## Worked example: change in volume per atom, maximum gap near the Fermi level and maximum atomic spin moment of point defects in crystals that contain titanium

We begin with a table of 8 point defects in crystals that contain titanium, giving the change in volume per atom, maximum gap near the Fermi level and maximum atomic spin moment of each as calculated with PBEsol in the program Quantum ESPRESSO 7.5.

\begin{tabular}{lrrrrr}
\hline
crystal & crystal structure & defect & change in volume (\%) & max. gap near the Fermi level (eV) & max. spin moment of an atom (μB) \\
\hline
Mg2TiO4 & Imma & N-doped, cell of 28 atoms & 1.017 & 1.148 & 0.55 \\
ZrTiO4 & I-4m2 & Sc-doped, −1\% biaxial strain in the (001) plane, cell of 30 atoms & 1.282 & 2.679 & 0.19 \\
BaTiO3 & R3m & 4.76\% N & 0.600 & 1.150 & 0.52 \\
TiSi3O8 & Immm & P-doped, cell of 36 atoms & 12.968 & 0.613 & 0.32 \\
TiSi2GeO8 & Immm & F-doped, cell of 36 atoms & 0.797 & 1.763 & 0.21 \\
SrTiO3 & I4/mcm & 16.7\% Br & 35.008 & 3.173 & 0.28 \\
Ti3GeO8 & C222 & 4.17\% N & 0.380 & 1.528 & 0.50 \\
HfTi3O8 & P2 & 12.5\% F & 2.430 & 2.825 & 0.31 \\
\hline
\end{tabular}

The maximum gap near the Fermi level is largest for SrTiO3 with 16.7% Br (3.173 eV) and smallest for P-doped TiSi3O8 (0.613 eV). The maximum gap near the Fermi level and the maximum atomic spin moment broadly move in opposite directions: the crystals with a larger maximum gap near the Fermi level are, for the most part, those with a smaller maximum atomic spin moment. Compare BaTiO3 with 4.76% N with P-doped TiSi3O8. The maximum gap near the Fermi level of BaTiO3 with 4.76% N is larger (1.150 eV against 0.613 eV), while its maximum atomic spin moment is larger (0.52 μB against 0.32 μB). A further case runs against the trend. For SrTiO3 with 16.7% Br the maximum gap near the Fermi level is 3.173 eV and for Sc-doped ZrTiO4 it is 2.679 eV, so SrTiO3 with 16.7% Br has the larger maximum gap near the Fermi level. Even so, the maximum atomic spin moment of SrTiO3 with 16.7% Br, 0.28 μB, is larger than the 0.19 μB of Sc-doped ZrTiO4.